In the table below are the minimum direct gaps of 11 crystals that contain niobium. These values were not taken from elsewhere but calculated by us with HSE06 in Quantum ESPRESSO 7.5. Structural relaxation had already been carried out with r2SCAN before these values were calculated. The column for mean atomic mass is derived from the formulas alone and required no calculation.

| crystal | structure | mean atomic mass (u) | minimum direct gap (eV) |
|---|---|---|---|
| CsNbO3 | Amm2 | 55 | 5.77 |
| LiNbO3 | Amm2 | 30 | 4.86 |
| KNbO3 | R3m | 36 | 4.60 |
| NaNbO3 | Amm2 | 33 | 4.48 |
| TaNbO5 | Pmc2_1 | 51 | 3.99 |
| HfNbNO3 | P2_1 | 56 | 3.85 |
| BaLiTiNbO6 | F-43m | 38 | 3.05 |
| BaNaTiNbO6 | F-43m | 40 | 3.04 |
| Li2NbVO6 | Fm-3m | 25 | 1.75 |
| Na2NbVO6 | Fm-3m | 29 | 1.74 |
| MgNb2S4 | Pnnm | 48 | 1.47 |

The minimum direct gap ranges from 1.47 eV for MgNb2S4 up to 5.77 eV for CsNbO3. Knowing the mean atomic mass of a crystal in this table tells us little about its minimum direct gap. Although the mean atomic mass of CsNbO3 (55 u) is very close to that of HfNbNO3 (56 u), the two differ clearly in minimum direct gap, with 5.77 eV against 3.85 eV. Whether each of these crystals can be prepared is not something the calculations can answer, and a number of them exist only on paper.